### Computed estimated Vickers hardness, elastic constant C33 and volume per atom for crystals of space group P3m1 that contain arsenic

Table 1 lists the estimated Vickers hardness, elastic constant C33 and volume per atom of 8 crystals of space group P3m1 that contain arsenic. I calculated all values with PBEsol in VASP.

| crystal | estimated Vickers hardness (GPa) | C33 (GPa) | volume per atom (Å³) |
|---|---|---|---|
| AlIn2Sb2As | 3.6 | 93.4 | 30.596 |
| In3SbAs2 | 3.5 | 94.2 | 30.347 |
| In4SbAs3 | 3.5 | 100.0 | 29.798 |
| AlIn3As4 | 4.2 | 112.5 | 26.814 |
| GaIn2As3 | 4.5 | 115.2 | 26.405 |
| Al2Ga4Sb3As3 | 5.1 | 118.8 | 25.707 |
| AlGaSbAs | 4.7 | 129.1 | 25.738 |
| Al4Sb2AsP | 4.9 | 131.6 | 25.320 |

At 30.596 Å³, the volume per atom of AlIn2Sb2As is the largest in the table. The smallest volume per atom, 25.320 Å³, belongs to Al4Sb2AsP. The elastic constant C33 and the volume per atom broadly run against each other in this table. A higher elastic constant C33 usually comes with a smaller volume per atom.

I find a departure from this tendency in AlGaSbAs and Al2Ga4Sb3As3. The elastic constant C33 is 129.1 GPa for AlGaSbAs and 118.8 GPa for Al2Ga4Sb3As3, so it is higher for AlGaSbAs, yet the volume per atom of AlGaSbAs, 25.738 Å³, is larger than the 25.707 Å³ of Al2Ga4Sb3As3. The 5 crystals that contain indium have a mean volume per atom of 28.792 Å³, compared with 25.588 Å³ for the remaining ones.